We calculated the defect formation energy and maximum shift of a host atom of 8 carbon interstitials in crystals that contain nitrogen with PET-OMat-S in UPET and list the results below.

```
crystal  crystal structure                                                                    defect  defect formation energy (eV)  max. shift of a host atom (Å)
WMoN2                 P3m1                                          C interstitial, cell of 37 atoms                           1.2                           1.09
Nb2MoN3               Cmcm                                          C interstitial, cell of 37 atoms                           4.4                           0.68
W2MoN3               P-6m2                                          C interstitial, cell of 25 atoms                           3.0                           0.55
Ta5NbN6                 Pm                                          C interstitial, cell of 25 atoms                           3.0                           2.24
TaMoN2               P-3m1                                          C interstitial, cell of 33 atoms                           3.9                           0.62
Ca4In2N           I4_1/amd                                          C interstitial, cell of 29 atoms                           1.8                           0.79
TaMo3N4              P-3m1                                          C interstitial, cell of 33 atoms                           3.7                           0.80
TaN                WC type  C interstitial, −1% biaxial strain in the (0001) plane, cell of 37 atoms                           6.0                           0.84
```

Between the defect formation energy and the maximum shift of a host atom of these crystals there is no clear connection. Among these crystals, the defect formation energy is highest for the C interstitial in TaN (6.0 eV) and lowest for the C interstitial in WMoN2 (1.2 eV). A mean defect formation energy of 4.2 eV is found for the 4 crystals that contain tantalum, compared with 2.6 eV for all others. The defects are neutral, and their energies refer to atoms exchanged with the pure elements.